# Calculated band gaps for crystals of space group Cm

Listed here are 13 crystals of space group Cm with their band gaps, as calculated with MVS in VASP 6.6.1. The structures used here had been relaxed beforehand with HSE06, not with the method of the calculations themselves. The mean atomic mass in the table is not a result of the calculations. It follows directly from the formula.

| crystal | mean atomic mass (u) | band gap (eV) |
|---|---|---|
| Ag2HgSiTe3O | 105.4 | 1.321 |
| MgTaVO6 | 39.1 | 2.898 |
| Ag2HgSiTe3Se | 113.3 | 1.164 |
| Ag2HgSiTe3S | 107.4 | 1.355 |
| MgNbVO6 | 29.3 | 3.026 |
| AlGa2Cd3Sb3Te3 | 104.3 | 1.678 |
| Ag3TeC3S2N3 | 49.4 | 3.006 |
| Al2GaCd3Sb3Te3 | 100.7 | 2.029 |
| Ag3Te2C3SN3 | 57.4 | 2.738 |
| ZnGaCuS3 | 49.1 | 1.383 |
| MgVPO6 | 22.5 | 2.669 |
| GaCdCuS3 | 57.0 | 1.104 |
| MgVSbO6 | 32.6 | 2.274 |

A larger band gap mostly goes with a lower mean atomic mass in this table. The mean atomic mass of Ag2HgSiTe3S is higher than that of GaCdCuS3 (107.4 u against 57.0 u), even though Ag2HgSiTe3S has the larger band gap (1.355 eV against 1.104 eV). I also find the tendency broken by Ag3TeC3S2N3 and MgVPO6. The band gap of Ag3TeC3S2N3 is larger, 3.006 eV compared with 2.669 eV for MgVPO6, but its mean atomic mass is higher, at 49.4 u against 22.5 u.